# Antimony interstitials: defect formation energy, maximum gap near the Fermi level and maximum shift of a host atom

We calculated defect formation energy, maximum gap near the Fermi level and maximum shift of a host atom for 6 antimony interstitials with PBEsol. VASP 6.6.1 was used for all runs. The results are listed below.

```
crystal    crystal structure                                                                        defect  defect formation energy (eV)  max. gap near the Fermi level (eV)  max. shift of a host atom (Å)
BaSb2O6                P-31m                                             Sb interstitial, cell of 28 atoms                         4.394                                 0.8                          0.929
Ga3SbAsP                Imm2                                             Sb interstitial, cell of 31 atoms                         2.917                                 0.2                          1.371
Al4Sb3P                P-43m                                             Sb interstitial, cell of 33 atoms                         2.785                                 0.4                          1.162
AlSb                  Cmc2_1  Sb interstitial, +0.5% biaxial strain in the (11-20) plane, cell of 33 atoms                         2.615                                 0.3                          1.611
Li3Sb               P6_3/mmc                                             Sb interstitial, cell of 25 atoms                         0.706                                 0.4                          2.273
Li2BiSbO6                 R3                                             Sb interstitial, cell of 41 atoms                        −2.283                                 1.3                          3.072
```

The maximum shift of a host atom ranges from 0.929 Å for the Sb interstitial in BaSb2O6 to 3.072 Å for the Sb interstitial in Li2BiSbO6. Crystals with a larger maximum shift of a host atom mostly have a lower defect formation energy. The tendency does not hold for the Sb interstitial in Ga3SbAsP and the Sb interstitial in Al4Sb3P. Here the Sb interstitial in Ga3SbAsP has the larger maximum shift of a host atom, 1.371 Å against 1.162 Å, but a higher defect formation energy, 2.917 eV against 2.785 eV. The energies below are for neutral defects, with atoms exchanged with the pure elements.